**Carbon interstitials: gap between filled and empty levels and maximum shift of a host atom**

The data set contains 9 carbon interstitials. For each, the gap between filled and empty levels and maximum shift of a host atom were calculated with r2SCAN, using VASP 6.6.1.

| crystal | crystal structure | defect | gap between filled and empty levels (eV) | max. shift of a host atom (Å) |
|---|---|---|---|---|
| NiCO3 | R-3c | C interstitial, cell of 41 atoms | 0.301 | 0.64 |
| CaH2CClO3 | C2/m | C interstitial, cell of 33 atoms | 2.081 | 0.80 |
| HfSi4C5 | I-4 | C interstitial, cell of 41 atoms | 0.787 | 0.77 |
| Cr4AlCuSe8 | F-43m | C interstitial, cell of 29 atoms | 0.365 | 0.76 |
| Si5SnC6 | C2 | C interstitial, cell of 37 atoms | 0.119 | 0.65 |
| InN | wurtzite | C interstitial, cell of 37 atoms | 0.000 | 0.91 |
| KCuH3 | I4/mcm | C interstitial, cell of 31 atoms | 0.367 | 1.55 |
| Si5C3 | P-43m | C interstitial, cell of 33 atoms | 0.466 | 0.69 |
| Ta2O5 | Cmmm | C interstitial, cell of 29 atoms | 2.236 | 0.66 |

The values of the gap between filled and empty levels and of the maximum shift of a host atom appear unrelated across these crystals.